Effective hole mass and band gap for a set of crystals that contain gallium

For 7 crystals that contain gallium, the table gives effective hole mass and band gap. The values come from PBEsol calculations run in SIESTA 5.4.2. The structures used here had earlier been relaxed with PBE. The mean atomic mass follows directly from each formula and is not a result of the calculations.

\begin{tabular}{lrrr}
\hline
crystal & mean atomic mass (u) & hole mass (mₑ) & band gap (eV) \\
\hline
LuGaO3 (P6\_3/mmc) & 59 & 1.1 & 2.08 \\
Sc3Zn2GaO8 (R-3m) & 33 & 1.4 & 2.83 \\
LuYGa2O6 (P4/mmm) & 50 & 0.8 & 2.80 \\
CaYGaO4 (I4mm) & 38 & 1.4 & 3.71 \\
Ga2AsP (P3m1) & 61 & 0.1 & 0.71 \\
Al2Ga2SiO8 (C2/m) & 27 & 3.4 & 3.05 \\
YAlGa2N4 (Pm) & 39 & 2.8 & 1.56 \\
\hline
\end{tabular}

Crystals with a larger band gap mostly have a lower mean atomic mass. LuGaO3 and YAlGa2N4 go against this: LuGaO3 has the larger band gap of the two (2.08 eV against 1.56 eV), yet its mean atomic mass is higher, 59 u against 39 u.